Work function and density of states near the Fermi level computed for a set of films that contain copper

We ran r2SCAN calculations in GPAW on 17 films that contain copper and collected their work function and density of states near the Fermi level in the table below. We did not relax the structures again here. They come from an earlier relaxation with PBEsol.

```
crystal           crystal structure                     film  work function (eV)  DOS within 0.2 eV of the Fermi level (states/eV per atom)
CuO(101)                   P4_2/mmc                   10.1 Å                 5.5                                                       0.56
CuIr(110)                    P4/mmm                    3.8 Å                 5.2                                                       2.45
AlCu2Ru2(001)                     –   7 Å, Cu at the surface                 4.7                                                       1.01
TaCu2Sn(10-10)                    –   7 Å, Ta at the surface                 4.7                                                       1.00
Al3Cu2Ir(100)                  Cmmm                    6.3 Å                 4.7                                                       0.29
ZrCuSiP(100)                 P4/nmm                    3.6 Å                 4.7                                                       0.34
Cu2GeTe3(010)                     –  13 Å, Te at the surface                 4.7                                                       0.15
Cu2Au(111)                        –   7 Å, Cu at the surface                 4.6                                                       0.33
AlCuTe2(11-20)                 R-3m                    5.9 Å                 4.5                                                       0.37
AlCu3Sn(001)                      –   8 Å, Sn at the surface                 4.4                                                       0.29
HfCu2P2(0001)                 P-3m1                   12.2 Å                 4.4                                                       0.14
Al9Cu7Ag2(10-10)                  –   7 Å, Ag at the surface                 4.3                                                       0.28
AlCu2Sn(10-10)                    –   7 Å, Al at the surface                 4.3                                                       0.42
YCu2Ge2(100)                 I4/mmm                    8.0 Å                 4.3                                                       0.43
In6CuAg(110)                   C2/m                   11.7 Å                 4.1                                                       0.39
In4Cu(110)                     Ccce                    8.2 Å                 4.0                                                       0.44
TiAl3CuPt(010)                 Amm2                    3.7 Å                 4.0                                                       0.63
```

The density of states near the Fermi level ranges from 0.14 states/eV per atom for HfCu2P2(0001) up to 2.45 states/eV per atom for CuIr(110). Do not look for a trend between the work function and the density of states near the Fermi level here, because the table does not show one.